**Values of band gaps in crystals of space group P-4m2 that contain phosphorus**

This table covers 9 crystals of space group P-4m2 that contain phosphorus. Their band gaps were obtained from calculations with PBE+D3 in GPAW. Before these calculations, the structures had been relaxed using PBE. The column for mean atomic mass reflects only the formula of each crystal, not any calculated property.

\begin{tabular}{lrr}
\hline
crystal & band gap (eV) & mean atomic mass (u) \\
\hline
AlInP2 & 1.563 & 50.94 \\
Al2AsP & 1.483 & 39.96 \\
Al2Ga4As3P3 & 1.216 & 54.21 \\
Ga2AsP & 0.864 & 61.34 \\
GaInP2 & 0.781 & 61.62 \\
Al2Ga4Sb3P3 & 0.270 & 65.92 \\
In2AsP & 0.000 & 83.88 \\
Zn2HgSn3P6 & 0.000 & 72.78 \\
Al2Ga4Bi3P3 & 0.000 & 87.73 \\
\hline
\end{tabular}

Along the series Al2AsP 1.483 eV, Ga2AsP 0.864 eV, In2AsP 0.000 eV, in which a single element descends one group, each step gives a lower value of the band gap. On the whole, the band gap falls as the mean atomic mass rises, though the trend admits exceptions. AlInP2 has a higher mean atomic mass than Al2AsP (50.94 u against 39.96 u), yet its band gap is larger, at 1.563 eV against 1.483 eV.

Measured band gaps are usually larger than those obtained with PBE+D3.